Listed below are the elastic constant C12 and density of 16 crystals of three elements, as calculated with SevenNet-l3i5 in SevenNet. Unlike the other columns, the mean atomic mass was not calculated but taken from the formula.

```
crystal           structure  C12 (GPa)  density (g/cm³)  mean atomic mass (u)
Sc2CdO4                 I-4      61.80             3.60                 38.05
Cd6Se5S                  R3      39.93             5.20                 91.78
MnFeNi                 P3m1     126.56             8.96                 56.49
Cd2Ru2O7              Fd-3m     136.70             6.64                 49.00
Co2NiCu3             P4/mmm      95.17             8.92                 61.20
CsCaF3     cubic perovskite      22.33             3.97                 46.00
Hf3C2N               I4/mmm     181.86            12.89                 95.58
Ni2Cu3Rh3              R-3m     156.70            10.08                 77.09
Mg2PbO4              spinel      92.25             6.09                 45.69
HfMo2C3               P-3m1     224.82            10.15                 67.74
Sc2ZnAl              P4/mmm      61.09             4.00                 45.57
VCoB2                 I-4m2     174.94             6.44                 32.87
Sn5Te2S3               R-3m      40.38             5.66                 94.49
Al4InN5                R-3m     172.53             5.22                 29.28
Mn2FeSi             Heusler     199.32             7.33                 48.45
CaZn5O6               P-4m2      66.54             4.86                 38.58
```

Sorting by density brings out a trend: the elastic constant C12 is mostly higher where the density is higher, even if not in every case. One exception is MnFeNi: its density is higher than that of VCoB2 (8.96 g/cm³ against 6.44 g/cm³), yet its elastic constant C12 is lower, at 126.56 GPa against 174.94 GPa. In the comparison of Co2NiCu3 with Al4InN5, the tendency breaks down as well. The density is higher for Co2NiCu3 (8.92 g/cm³) than for Al4InN5 (5.22 g/cm³), but the elastic constant C12 of Co2NiCu3, 95.17 GPa, is lower than the 172.53 GPa found for Al4InN5.